Below are the maximum atomic spin moments of 9 crystals of three elements. We calculated them with PBE, using CP2K. Mean atomic mass comes from the chemical formula alone. No calculation was needed for it.

| crystal | structure | mean atomic mass (u) | max. spin moment of an atom (μB) |
|---|---|---|---|
| CdCoO2 | R3m | 50.8 | 2.688 |
| TiNbAl4 | F222 | 41.5 | 0.528 |
| Cr2Fe2Ni | Fmm2 | 54.9 | 2.588 |
| Na2MnCl4 | Pbam | 34.7 | 4.815 |
| TiMnP2 | P-3m1 | 41.2 | 2.853 |
| V6GaSi | Pm-3 | 50.4 | 0.225 |
| Mn2Fe3Ni7 | Pmmm | 57.4 | 3.419 |
| FeIrP | Amm2 | 93.0 | 2.511 |
| FeCoB2 | Pmma | 34.1 | 1.270 |

There is no clear link between maximum atomic spin moment and mean atomic mass in this table.